Computed density of states near the Fermi level and defect formation energy of point defects in crystals that contain vanadium

The values below were calculated, not measured. They cover density of states near the Fermi level and defect formation energy for 11 point defects in crystals that contain vanadium and were obtained with r2SCAN in the unnamed plane-wave code.

| crystal | crystal structure | defect | DOS within 0.4 eV of the Fermi level (states/eV per atom) | defect formation energy (eV) |
|---|---|---|---|---|
| TiV3Al2C2 | P3m1 | Al-on-Ti antisite, cell of 32 atoms | 0.5 | 1.73 |
| V3Al2WC2 | P3m1 | W-on-Al antisite (next to 6 Al and 6 V), cell of 32 atoms | 0.6 | 1.49 |
| Hf2V2SiGe | P4mm | V interstitial, cell of 25 atoms | 0.5 | 5.03 |
| V2Mo8Si3Ge3 | C2 | Ge-on-Si antisite (next to 2 Ge and 8 Mo), cell of 32 atoms | 0.6 | 0.83 |
| TaNb2VC3 | R3m | Nb vacancy (3-fold site), cell of 27 atoms | 0.4 | 3.94 |
| Ta3V3B4 | P2/m | B vacancy (site 1 of 2), cell of 29 atoms | 0.4 | 3.17 |
| Ta2VN3 | P3 | V vacancy (6-fold site), cell of 35 atoms | 0.2 | 3.59 |
| VWN2 | Imm2 | W vacancy, cell of 31 atoms | 0.3 | -0.15 |
| V3Mo5 | Im-3m | Mo vacancy (next to 2 Mo and 6 V), cell of 31 atoms | 0.8 | 3.88 |
| ZrV2 | cubic Laves | V-on-Zr antisite, cell of 24 atoms | 1.8 | 0.57 |
| NbVN2 | Pmm2 | Nb-on-V antisite, cell of 32 atoms | 0.1 | -0.02 |

The data gave no sign of a clear link between density of states near the Fermi level and defect formation energy. The defect formation energy ranged from -0.15 eV for the W vacancy in VWN2 to 5.03 eV for the V interstitial in Hf2V2SiGe. The energies listed are for neutral defects, where atoms were exchanged with the pure elements.